The table that follows reports the minimum optical phonon frequency, density, maximum zone-centre phonon frequency without LO shift and shear modulus of 20 crystals that contain bismuth, each calculated with MACE-MPA-0+D3(BJ) in MACE 0.3.16.

| crystal | structure | min. optical phonon at Γ (cm⁻¹) | density (g/cm³) | max. phonon at Γ, no LO shift (cm⁻¹) | shear modulus (GPa) |
|---|---|---|---|---|---|
| LaAl2BiO6 | P-3m1 | 70.1 | 6.3 | 821 | 28.4 |
| LiHf2BiO6 | C2/m | -36.2 | 7.3 | 703 | 24.3 |
| Ga2BiN3 | P3m1 | 24.1 | 7.8 | 665 | 38.2 |
| Ba2YBiO6 | P4/mmm | -103.5 | 6.8 | 655 | 65.5 |
| LiBiO3 | R-3c | -153.2 | 7.2 | 654 | 50.1 |
| LaSc2BiO6 | R3 | 93.3 | 6.5 | 649 | 60.6 |
| BaSrBi4O12 | P2/m | 37.4 | 6.7 | 589 | 27.5 |
| Ba6Na2BiAsO12 | R-3 | 78.5 | 6.1 | 572 | 40.5 |
| ScBiSeO2 | I4mm | 64.8 | 7.4 | 500 | 19.1 |
| ScBiTeO2 | I4mm | 66.6 | 7.7 | 475 | 37.0 |
| Bi4TeSe4O | Cm | 27.4 | 7.5 | 348 | 12.3 |
| ScBiTe2S | R3m | 41.8 | 6.5 | 227 | 19.3 |
| Bi3AsSe6 | Cm | 29.4 | 7.2 | 209 | 15.5 |
| BiSb3Se6 | Cm | 46.9 | 6.5 | 204 | 16.3 |
| GeSnBi4Se8 | Cm | 35.8 | 7.2 | 197 | 15.1 |
| BiSbTeSe2 | R3m | 50.1 | 7.0 | 189 | 16.3 |
| MnBi2Te2Se2 | R3m | 32.6 | 7.5 | 180 | 18.5 |
| MnBi2Te2Se2 | R-3m | 33.7 | 7.5 | 177 | 18.2 |
| In3BiTe5Se | Cm | 19.9 | 7.0 | 144 | 12.6 |
| Bi3Sb5 | R3m | 29.1 | 8.1 | 133 | 11.1 |

- In general, the shear modulus is higher where the maximum zone-centre phonon frequency without LO shift is higher, although the trend is not strict.
- An exception is Bi4TeSe4O: its maximum zone-centre phonon frequency without LO shift is higher than that of MnBi2Te2Se2 (R3m) (348 cm⁻¹ against 180 cm⁻¹), yet its shear modulus is lower (12.3 GPa against 18.5 GPa).
- The 9 crystals that contain selenium have a mean shear modulus of 16.0 GPa, while the others average 36.6 GPa.
- The maximum zone-centre phonon frequency without LO shift of Ga2BiN3 (665 cm⁻¹) is close to that of Ba2YBiO6 (655 cm⁻¹), whereas their shear modulus is clearly different (38.2 GPa and 65.5 GPa).

A negative entry among the phonon frequencies listed here denotes an imaginary frequency, and its presence shows that the crystal is not stable in the given structure. Calculations of this kind do not show whether all of these crystals can be made, and some of them exist only on paper.